The table below lists the electron affinity, minimum direct gap and ionisation energy of 11 films with (010) faces, calculated with PBEsol in VASP. All calculations start from structures relaxed beforehand with PBE.

| crystal | crystal structure | film | electron affinity (eV) | minimum direct gap (eV) | ionisation energy (eV) |
|---|---|---|---|---|---|
| CaMgF4(010) | Cmmm | 10.7 Å | 2.4 | 5.6 | 8.016 |
| YTaO4(010) | P2/c | 11.1 Å | 3.5 | 4.1 | 7.580 |
| ZnWO4(010) | P2/c | 5.8 Å | 4.1 | 3.4 | 7.398 |
| HfSnO4(010) | Cmmm | 13.8 Å | 5.7 | 1.7 | 7.350 |
| SiGeO4(010) | P2_12_12 | 7.0 Å | 4.7 | 2.6 | 7.263 |
| GaInS3(010) | Cm | 7.7 Å | 4.4 | 1.9 | 6.321 |
| Al4SbAsP2(010) | Cm | 4.1 Å | 3.8 | 2.0 | 5.696 |
| ZnBe3TeSe2S(010) | Cm | 3.8 Å | 3.8 | 2.0 | 5.566 |
| BeCd2Se2S(010) | Imm2 | 18.4 Å | 4.3 | 1.2 | 5.458 |
| Ge3TeSeS(010) | Cm | 6.0 Å | 4.4 | 0.8 | 5.074 |
| SiGe(010) | Imm2 | 5.9 Å, H-capped | 3.2 | 1.5 | 4.722 |

Among these crystals, CaMgF4(010) has the largest minimum direct gap, at 5.6 eV, and Ge3TeSeS(010) the smallest, at 0.8 eV. The table shows a tendency for the minimum direct gap to be larger in crystals whose ionisation energy is higher. One counterexample is HfSnO4(010), whose ionisation energy of 7.350 eV is higher than that of Al4SbAsP2(010) (5.696 eV). Its minimum direct gap of 1.7 eV is nevertheless smaller than the 2.0 eV found for Al4SbAsP2(010). Splitting the table by whether the crystals contain selenium gives a mean minimum direct gap of 1.3 eV for those 3 and 2.9 eV for the rest.